The table lists the mean nearest-neighbour distance, effective hole mass and band gap of 8 crystals of space group P2_1/c, calculated with PBEsol in GPAW 26.7.0. Mean atomic masses were determined from the formulae and are not outputs of the calculations.

\begin{tabular}{lrrrr}
\hline
crystal & mean atomic mass (u) & mean nearest-neighbour distance (Å) & hole mass (mₑ) & band gap (eV) \\
\hline
PbS2O5 & 43.91 & 1.660 & 1.535 & 3.581 \\
ScTaO4 & 48.32 & 1.991 & 2.662 & 2.612 \\
HfGeO4 & 52.52 & 1.927 & 1.870 & 2.514 \\
SnSiO4 & 35.13 & 1.826 & 1.417 & 2.092 \\
Cd2SiGeO6 & 42.15 & 1.911 & 1.541 & 1.846 \\
RbBSe3 & 66.64 & 2.335 & 1.027 & 1.457 \\
Pb2O3 & 92.48 & 2.183 & 2.358 & 1.124 \\
ZrS2 & 51.78 & 2.518 & 0.430 & 0.476 \\
\hline
\end{tabular}

The largest mean nearest-neighbour distance in the table is found for ZrS2 (2.518 Å), the smallest for PbS2O5 (1.660 Å). The mean nearest-neighbour distance and the band gap tend to move in opposite directions, a larger mean nearest-neighbour distance usually being accompanied by a smaller band gap. An exception is seen for ScTaO4 and SnSiO4: ScTaO4 has the larger mean nearest-neighbour distance of the two (1.991 Å against 1.826 Å), yet its band gap is larger (2.612 eV against 2.092 eV).